### Calculated volume per atom, bulk modulus and formation energy for crystals of space group P2_1/c

For 11 crystals of space group P2_1/c, volume per atom, bulk modulus and formation energy were calculated with SevenNet-0 in SevenNet. The table sums up what came out.

```
crystal     volume per atom (Å³)  bulk modulus (GPa)  formation energy (eV/atom)
Na2TaSbO6                   11.9                 125                       -2.15
HfO2                        11.6                 169                       -3.59
HfZn2SiO6                   10.0                 220                       -2.33
Rh2SiGe                     14.8                 132                       -0.70
TaNbO4                      12.2                 213                       -2.56
HfNbO4                      12.6                 204                       -2.96
LuScAl2Se6                  23.7                  56                       -1.17
ScTaO4                      12.0                 166                       -3.23
LuScAl2S6                   20.2                  70                       -1.39
BiSbO4                      15.3                  80                       -1.33
Al9Ru2                      16.4                  74                       -0.44
```

HfZn2SiO6 comes out on top for bulk modulus with 220 GPa, while LuScAl2Se6 sits at the bottom with 56 GPa. Sorting by bulk modulus mostly sorts by volume per atom in reverse: crystals with a higher bulk modulus generally show a smaller volume per atom. HfNbO4 and Na2TaSbO6 are a case where it does not hold. HfNbO4 has 204 GPa for bulk modulus and Na2TaSbO6 has 125 GPa, yet the volume per atom of HfNbO4 is larger, at 12.6 Å³ against 11.9 Å³. The same kind of exception shows up for TaNbO4 and HfO2. Although TaNbO4 has the higher bulk modulus of the two (213 GPa vs. 169 GPa), its volume per atom of 12.2 Å³ is larger than the 11.6 Å³ of HfO2. If we split the table, the 3 crystals that contain aluminium come to 67 GPa on average for bulk modulus, and the remaining ones to 164 GPa. Calculations like these do not tell us whether every one of these crystals can actually be made, and some exist only on paper.